**Outward shift of the neighbours, defect formation energy and maximum shift of a host atom of germanium vacancies in crystals that contain nitrogen**

The table lists outward shift of the neighbours, defect formation energy and maximum shift of a host atom for 13 germanium vacancies in crystals that contain nitrogen, calculated with PET-OMat-S in UPET.

| crystal | crystal structure | defect | mean outward shift of neighbours (Å) | defect formation energy (eV) | max. shift of a host atom (Å) |
|---|---|---|---|---|---|
| Hf3Ge3N8 | Imm2 | Ge vacancy (5-fold site), cell of 27 atoms | 0.564 | 3.191 | 0.755 |
| Zr3Ge3N8 | R3 | Ge vacancy, cell of 27 atoms | 0.497 | 6.207 | 0.967 |
| ZnGeN2 | R3m | Ge vacancy, cell of 27 atoms | 0.321 | 4.576 | 0.460 |
| Ge3Sn3N8 | R3 | Ge vacancy, cell of 27 atoms | 0.280 | 6.805 | 0.683 |
| Mg2SiGeN4 | P2_1 | Ge vacancy, cell of 31 atoms | 0.204 | 8.597 | 0.301 |
| SiGe2Sn3N8 | Pm | Ge vacancy (site 2 of 2), cell of 27 atoms | 0.165 | 7.991 | 0.402 |
| Si3Ge3N8 | R-3m | Ge vacancy (4-fold site), cell of 27 atoms | 0.143 | 7.720 | 0.177 |
| SiGeSnN4 | Cm | Ge vacancy (6-fold site), cell of 27 atoms | 0.101 | 5.817 | 0.281 |
| SiGe5N8 | Pm | Ge vacancy (site 5 of 5), cell of 27 atoms | 0.022 | 8.855 | 0.249 |
| Si2GeN4 | Pm | Ge vacancy (site 1 of 2), cell of 27 atoms | 0.010 | 8.540 | 0.143 |
| Ge3N4 | P6_3/m | Ge vacancy, cell of 41 atoms | 0.000 | 8.837 | 0.256 |
| Ge5SnN8 | Pm | Ge vacancy (site 1 of 5), cell of 27 atoms | -0.023 | 8.642 | 0.179 |
| SiGeN2O | Cm | Ge vacancy, cell of 29 atoms | -0.033 | 9.807 | 0.372 |

Among these crystals, the Ge vacancy in SiGeN2O has the highest defect formation energy, 9.807 eV, and the Ge vacancy in Hf3Ge3N8 has the lowest, 3.191 eV. As a rule, though not without exceptions, the outward shift of the neighbours is smaller for crystals whose defect formation energy is higher. The comparison of the Ge vacancy in Mg2SiGeN4 with the Ge vacancy in SiGeSnN4 runs against the tendency: the defect formation energy of the Ge vacancy in Mg2SiGeN4 is higher (8.597 eV against 5.817 eV), whereas its outward shift of the neighbours is larger (0.204 Å against 0.101 Å). Among the 7 crystals that contain silicon, the defect formation energy averages 8.190 eV. For the remaining crystals, the average is 6.376 eV.